The rows hold 13 crystals that contain sulfur. Their formation energy and band gap are calculated values, obtained with r2SCAN in VASP. The mean atomic mass is not a calculated result. It follows from the formula.

```
crystal      structure  formation energy (eV/atom)  band gap (eV)  mean atomic mass (u)
Mg2ZnS3          P-3m1                      −1.335            2.1                 35.03
Zr2P2S           P-3m1                      −1.085            0.5                 55.29
Mg2Cd4Se3S3      P-3m1                      −0.970            0.3                 69.28
Cd2HgTe2S         P3m1                      −0.450            0.2                118.78
Hg3Pb3Te5S        Pmmm                      −0.212            0.0                157.79
ZnBiS             Pnma                      −0.328            0.0                102.14
Ni3Pb2S2          R-3m                      −0.394            0.0                 93.51
PbSnS2          P4/mmm                      −0.530            0.0                 97.51
Sr3Ga2S6        I4/mmm                      −1.579            0.0                 54.06
Cd3PbS4          Pm-3m                      −0.643            0.0                 84.08
BaTi2PbS6       P4/mmm                      −1.426            0.0                 63.26
Ge4TeSe2S5          Cm                      −0.153            0.0                 61.36
Zn3Pb3Se4S2       P4mm                      −0.505            0.0                 99.81
```

Formation energy and mean atomic mass go together, as a rule. A higher formation energy mostly comes with a higher mean atomic mass. Exceptions exist. Take Ge4TeSe2S5: its formation energy, −0.153 eV/atom, is higher than that of PbSnS2, −0.530 eV/atom. Yet its mean atomic mass, 61.36 u, is lower than that of PbSnS2, 97.51 u.

These calculations do not show whether all of these crystals can be made. Some exist only on paper.